# Computed densities of states near the Fermi level for a set of crystals of space group Pm

For 8 crystals of space group Pm, the densities of states near the Fermi level were calculated with PBE, using Quantum ESPRESSO, and are listed below. All calculations start from structures relaxed earlier with PBEsol. The mean atomic mass requires no calculation. It is fixed by the formula.

| crystal | mean atomic mass (u) | DOS within 0.2 eV of the Fermi level (states/eV per atom) |
|---|---|---|
| CoAu2PtSi4 | 95 | 0.364 |
| Ta3IrSi4 | 106 | 0.364 |
| Ni2PdRuGe4 | 77 | 0.321 |
| Nb2CoCu | 77 | 0.985 |
| CoPtRu2Si4 | 71 | 0.286 |
| Ni3PtSi3Ge | 66 | 0.288 |
| Cd3Ni4Si3 | 66 | 0.282 |
| Ni4Si3Ge | 49 | 0.255 |

Across the table, the mean atomic mass mostly increases with the density of states near the Fermi level. The tendency does not hold for Nb2CoCu compared with CoAu2PtSi4. Although the density of states near the Fermi level of Nb2CoCu is higher, at 0.985 states/eV per atom against 0.364 states/eV per atom, its mean atomic mass of 77 u is lower than the 95 u of CoAu2PtSi4. The 3 crystals that contain cobalt have a mean density of states near the Fermi level of 0.545 states/eV per atom, the others a mean of 0.302 states/eV per atom.